**Computed values for crystals of space group P-6m2: maximum zone-centre phonon frequency without LO shift and mean nearest-neighbour distance**

The table below lists the maximum zone-centre phonon frequency without LO shift and mean nearest-neighbour distance of 13 crystals of space group P-6m2, all calculated with PBE+D3(BJ) in VASP 6.6.1.

\begin{tabular}{lrr}
\hline
crystal & max. phonon at Γ, no LO shift (cm⁻¹) & mean nearest-neighbour distance (Å) \\
\hline
NbBiSe4 & 262.39 & 2.7547 \\
LuNbSe4 & 265.43 & 2.6953 \\
HfTaSe4 & 250.87 & 2.6380 \\
TaMoSe4 & 335.33 & 2.5622 \\
TaSeS & 387.00 & 2.5324 \\
ReSnS4 & 397.16 & 2.4942 \\
Ga2TeS & 307.88 & 2.4719 \\
ReMoSe2S2 & 447.63 & 2.4689 \\
MoSeS & 455.03 & 2.4643 \\
TiNbS4 & 396.77 & 2.4456 \\
TiMoS4 & 445.70 & 2.4082 \\
Ga2SeS & 340.74 & 2.4065 \\
ZnSiN2 & 718.64 & 1.8134 \\
\hline
\end{tabular}

The mean nearest-neighbour distance spans a range from 1.8134 Å for ZnSiN2 up to 2.7547 Å for NbBiSe4. A higher maximum zone-centre phonon frequency without LO shift mostly goes together with a smaller mean nearest-neighbour distance in this table, although some crystals depart from this. The tendency does not hold for ReMoSe2S2 and Ga2SeS. Here the crystal with the higher maximum zone-centre phonon frequency without LO shift, ReMoSe2S2 (447.63 cm⁻¹ against 340.74 cm⁻¹), has the larger mean nearest-neighbour distance: 2.4689 Å against 2.4065 Å.